For 17 point defects in crystals that contain gold we ran PET-OMAD-S calculations in UPET. The table shows the resulting distance to the site's neighbours and change in volume per atom.

| crystal | crystal structure | defect | mean distance to neighbours (Å) | change in volume (%) |
|---|---|---|---|---|
| AuPO4 | C2/c | 4.17% Se | 2.200 | 4.88 |
| ZnAu2SiO4 | P-3m1 | S-doped, cell of 32 atoms | 2.246 | −4.70 |
| GaInAu | half-Heusler | Zn-doped, cell of 24 atoms | 2.625 | −1.89 |
| In2AuSb3 | Imm2 | Ge-doped, cell of 30 atoms | 2.671 | −0.95 |
| AuSn | NiAs type | 25% Al | 2.769 | −4.82 |
| AgAuPd2 | P2/m | Zn-doped, cell of 32 atoms | 2.785 | −0.21 |
| Ga2InAu2 | P6_3/mmc | 25% Cd | 2.823 | 3.26 |
| AgAu2Pd | P2/m | 12.5% Mg | 2.827 | −0.21 |
| MgGaAu | P-62m | 11.1% In | 2.834 | 1.58 |
| ZrAu2 | I4/mmm | Pd-doped, cell of 27 atoms | 2.870 | −0.46 |
| Au5Sn | R32 | Re-doped, cell of 24 atoms | 2.879 | −0.92 |
| KIn6Au4 | P-6m2 | 16.7% Cd | 2.880 | −0.70 |
| InAu3 | Pmmn | 12.5% Ga | 2.889 | −0.85 |
| Au | fcc | 12.5% In | 2.909 | 2.76 |
| Cd8Au5 | I-43m | Ag-doped, cell of 26 atoms | 3.018 | 0.02 |
| LaAu | Cmcm | 25% Y, −0.5% biaxial strain in the (001) plane | 3.101 | −3.65 |
| NaAu2 | cubic Laves | Hf-doped, cell of 24 atoms | 3.224 | −1.02 |

Among these crystals, Hf-doped NaAu2 has the largest distance to the site's neighbours (3.224 Å) and AuPO4 with 4.17% Se the smallest (2.200 Å). Sorting by change in volume per atom does not bring any clear order into distance to the site's neighbours for this set.